**Crystals that contain palladium and their calculated volume per atom, density of states near the Fermi level and Fermi velocity**

This table covers 13 crystals that contain palladium. For each crystal it gives the volume per atom, density of states near the Fermi level and Fermi velocity. The values come from calculations with WC, run in GPAW 26.7.0.

| crystal | structure | volume per atom (Å³) | DOS within 0.2 eV of the Fermi level (states/eV per atom) | mean Fermi velocity (×10⁵ m/s) |
|---|---|---|---|---|
| Ni3Pd | Cu3Au type | 11.63 | 1.62 | 2.6 |
| MnPd3 | Cu3Au type | 14.45 | 1.02 | 3.1 |
| PdPt2 | P-3m1 | 15.00 | 1.90 | 3.5 |
| HfPd2 | I4/mmm | 16.61 | 0.61 | 4.1 |
| PdTe | NiAs type | 21.06 | 0.48 | 6.0 |
| Cu3Pd | Cu3Au type | 12.34 | 0.38 | 6.2 |
| MnGaPd2 | Heusler | 14.29 | 0.49 | 6.3 |
| Mg2PdPt | Heusler | 15.53 | 0.37 | 7.7 |
| Zn3Pd | P-6m2 | 14.23 | 0.32 | 8.0 |
| Au3Pd | P-6m2 | 16.75 | 0.42 | 8.0 |
| Ag3Pd | P-6m2 | 16.19 | 0.36 | 8.7 |
| PdSe | rock salt | 17.76 | 0.58 | 9.4 |
| Mg2ZnPd | Heusler | 16.26 | 0.30 | 11.2 |

The density of states near the Fermi level ranges from 0.30 states/eV per atom for Mg2ZnPd to 1.90 states/eV per atom for PdPt2. The table shows a tendency. The Fermi velocity mostly falls as the density of states near the Fermi level grows. Compare PdSe with Cu3Pd. The density of states near the Fermi level is higher for PdSe (0.58 states/eV per atom against 0.38 states/eV per atom). The Fermi velocity is higher for PdSe (9.4 ×10⁵ m/s against 6.2 ×10⁵ m/s). This runs against the tendency.